Here we have 18 phosphorus interstitials, and the table gives their defect formation energy and maximum shift of a host atom as we calculate them with r2SCAN in VASP.

| crystal | crystal structure | defect | defect formation energy (eV) | max. shift of a host atom (Å) |
|---|---|---|---|---|
| Na4HgP2 | R-3m | P interstitial, cell of 29 atoms | 1.2 | 2.39 |
| AlIn3P4 | P-43m | P interstitial, cell of 33 atoms | 3.0 | 1.25 |
| Al5GaAs3P3 | P3m1 | P interstitial, cell of 49 atoms | 3.5 | 1.10 |
| BP | wurtzite | P interstitial, cell of 37 atoms | 9.1 | 1.08 |
| Al3SbPN | Cm | P interstitial, cell of 37 atoms | 1.4 | 1.07 |
| B2AsP | P-4m2 | P interstitial, cell of 33 atoms | 6.6 | 0.98 |
| AlGaAsP | R3m | P interstitial, cell of 29 atoms | 3.2 | 0.92 |
| Ta2O5 | Cmmm | P interstitial, cell of 29 atoms | 3.2 | 0.89 |
| NiSi3P4 | I-42m | P interstitial, cell of 33 atoms | 3.3 | 0.88 |
| CdP2 | Pna2_1 | P interstitial, cell of 25 atoms | 2.3 | 0.87 |
| BPO4 | I-4 | P interstitial, cell of 31 atoms | 5.4 | 0.83 |
| Al2In3AsP4 | Cm | P interstitial, cell of 31 atoms | 3.7 | 0.78 |
| RuP2 | Pnnm | P interstitial, cell of 25 atoms | 6.2 | 0.50 |
| NaSnP | P6_3mc | P interstitial, cell of 25 atoms | 1.7 | 0.40 |
| NaCdP | P6_3mc | P interstitial, cell of 25 atoms | 1.1 | 0.37 |
| WP | WC type | P interstitial, cell of 37 atoms | 5.7 | 0.33 |
| Y2PCl3 | P4/mmm | P interstitial, cell of 25 atoms | 2.9 | 0.25 |
| Ir2P | antifluorite | P interstitial, cell of 25 atoms | 2.5 | 0.11 |

Knowing the defect formation energy of a crystal here tells us little about its maximum shift of a host atom. Averaging the defect formation energy over the 3 crystals that contain boron gives 7.0 eV. Over the remaining crystals it gives 3.0 eV.

Each defect is neutral, and we count its energy with atoms going to or coming from the pure elements.